# Substitution energy and distance to the site's neighbours of point defects in crystals that contain nitrogen

Listed here are 9 point defects in crystals that contain nitrogen together with their substitution energy and distance to the site's neighbours. The values were computed with MACE-MPA-0+D3(BJ) in MACE.

| crystal | crystal structure | defect | substitution energy (eV) | mean distance to neighbours (Å) |
|---|---|---|---|---|
| YSc3Al2N6 | C2 | Cd-doped, cell of 36 atoms | 3.5 | 2.36 |
| GeSnN2 | Ima2 | Al-doped, cell of 32 atoms | -1.3 | 1.94 |
| InAlN2 | P3m1 | Cd-doped, cell of 36 atoms | 3.9 | 2.25 |
| CdSiN2 | R3m | Ag-doped, cell of 28 atoms | 0.9 | 2.19 |
| MgSiN2 | Pna2_1 | V-doped, cell of 32 atoms | 1.9 | 1.82 |
| GaN | zinc blende | C-doped, cell of 32 atoms | 2.8 | 1.94 |
| Sc2InN3 | P-3m1 | O-doped, cell of 24 atoms | -2.9 | 2.33 |
| GaInN2 | P3m1 | O-doped, cell of 36 atoms | -2.7 | 2.14 |
| Si3N4 | P31c | Ge-doped, cell of 28 atoms | 2.7 | 1.82 |

Within this set, the distance to the site's neighbours gives no clear indication of the substitution energy. The mean distance to the site's neighbours is 2.24 Å among the 3 crystals that contain indium and 2.01 Å among the remainder. All defects are taken as neutral. Their energies are given for exchange of atoms with the pure elements.